## Comparing films with (001) faces by density of states near the Fermi level and work function

This page gives calculated density of states near the Fermi level and work function for 8 films with (001) faces. The calculations were done in SIESTA at the LDA level. The crystal structures had been relaxed with r2SCAN before these calculations.

```
crystal        crystal structure    film  DOS within 0.2 eV of the Fermi level (states/eV per atom)  work function (eV)
Ti3CN2(001)               I4/mmm  19.1 Å                                                       0.34                3.25
InAu3Sb2(001)             I4/mmm   8.6 Å                                                       0.40                4.88
IrW(001)                    Pmma   4.8 Å                                                       0.97                5.19
Hf3CN2(001)                 Immm  14.5 Å                                                       0.32                2.74
Nb2W(001)                 I4/mmm   9.7 Å                                                       1.35                3.44
Ni3Sn4(001)                 C2/m  10.0 Å                                                       0.61                4.33
NiSi(001)                  P2_13   8.9 Å                                                       0.31                4.82
Ni4Pd(001)                  C2/m  10.6 Å                                                       1.88                4.44
```

We see no clear connection between the work function and the density of states near the Fermi level here. Of all crystals in the table, Ni4Pd(001) has the highest density of states near the Fermi level (1.88 states/eV per atom) and NiSi(001) the lowest density of states near the Fermi level (0.31 states/eV per atom).